We calculated the Young's modulus, Poisson's ratio and formation energy of 15 crystals that contain aluminium. The method was SevenNet-l3i5, and the program was SevenNet. The mean atomic mass is not a calculated result. It follows directly from the chemical formula.

```
crystal              Young's modulus (GPa)  Poisson's ratio  formation energy (eV/atom)  mean atomic mass (u)
Al2GaInTe3Se (Immm)                     63            0.244                       -0.23                    88
Sr4Li4Al3Sn (P3m1)                      33            0.266                       -0.18                    48
Al3GaPb2O8 (P1)                         86            0.269                       -2.29                    50
AlGaPbO4 (Cc)                           83            0.270                       -2.08                    53
ZnAl2O4 (spinel)                       246            0.286                       -2.63                    26
AlGa3In2N6 (P31m)                      196            0.291                       -0.44                    46
Al3Ga3PN5 (P1)                         185            0.291                       -0.73                    33
Sc4AlGaN6 (C2/m)                       241            0.298                       -1.48                    30
Mn6AlIn (Pm-3)                         147            0.309                        0.06                    59
AlGaIn6N8 (Cm)                         156            0.312                       -0.18                    56
La2ScAlO6 (R3)                         125            0.314                       -3.19                    45
Al2GaInS6 (R3)                          80            0.349                       -0.75                    43
Al3CuIr (P3m1)                         125            0.354                       -0.63                    67
LaAl2Pb2 (P-3m1)                        41            0.355                       -0.10                   121
Al7Co5Pt2 (P2/m)                       150            0.370                       -0.74                    62
```

No clear trend links the Poisson's ratio to the mean atomic mass here. The Poisson's ratio of Al3CuIr (0.354) is close to that of LaAl2Pb2 (0.355). The mean atomic mass, however, is 67 u for Al3CuIr and 121 u for LaAl2Pb2. Of all crystals listed, Al7Co5Pt2 has the highest Poisson's ratio (0.370). Al2GaInTe3Se has the lowest Poisson's ratio (0.244).